Below are 8 point defects in crystals that contain tellurium. For each, distance to the site's neighbours, change in volume per atom and maximum gap near the Fermi level were calculated with rev-vdW-DF2, using VASP 6.6.1.

| crystal | crystal structure | defect | mean distance to neighbours (Å) | change in volume (%) | max. gap near the Fermi level (eV) |
|---|---|---|---|---|---|
| GeBiSb3Te7 | P3m1 | 14.3% Br | 3.1725 | 0.9 | 0.22 |
| W2Te3Se | P3m1 | 12.5% Ta | 2.6839 | 0.4 | 0.51 |
| Mo4TeSe3S4 | Pm | 12.5% Nb | 2.4807 | 0.2 | 0.50 |
| GeBi2Sb2Te7 | P3m1 | Zr-doped, cell of 36 atoms | 2.9541 | −0.2 | 0.38 |
| W2Mo2Te5Se3 | P3m1 | Sb-doped, cell of 36 atoms | 2.7926 | −0.3 | 0.25 |
| WMo3Te8 | P-6m2 | 4.17% Sb | 2.7441 | −0.9 | 0.30 |
| W2TeSe3 | P3m1 | 8.33% Cl | 2.5072 | −1.1 | 0.73 |
| Ge2Sb2Te5 | P-3m1 | Mg-doped, cell of 36 atoms | 3.0034 | −1.4 | 0.49 |

W2TeSe3 with 8.33% Cl has the largest maximum gap near the Fermi level in the table, 0.73 eV. The smallest maximum gap near the Fermi level belongs to GeBiSb3Te7 with 14.3% Br, with 0.22 eV. A larger distance to the site's neighbours mostly goes with a smaller maximum gap near the Fermi level. Compare Mg-doped Ge2Sb2Te5 and Sb-doped W2Mo2Te5Se3. For Mg-doped Ge2Sb2Te5, the distance to the site's neighbours is 3.0034 Å, for Sb-doped W2Mo2Te5Se3 it is 2.7926 Å. So the distance to the site's neighbours of Mg-doped Ge2Sb2Te5 is larger. But the maximum gap near the Fermi level of Mg-doped Ge2Sb2Te5, 0.49 eV, is larger than that of Sb-doped W2Mo2Te5Se3, 0.25 eV.